Computed band gaps for a set of crystals of space group R3m

Calculations with MS2 in VASP supply the band gaps of the 6 crystals of space group R3m shown below. The crystal structures had previously been relaxed with r2SCAN+D3(BJ), and these calculations were made on the relaxed structures. The column of mean atomic mass is derived from the chemical formulae rather than from the calculations.

```
crystal     mean atomic mass (u)  band gap (eV)
WTeSe                      130.1          0.954
GaIn3Se2S2                  79.5          0.841
MoO2                        42.6          0.575
MoTeSe                     100.8          0.787
TiO2                        26.6          0.846
WO2                         71.9          1.090
```

Within this set of crystals, the mean atomic mass shows no evident dependence on the band gap. The values of band gap lie between 0.575 eV, found for MoO2, and 1.090 eV, found for WO2.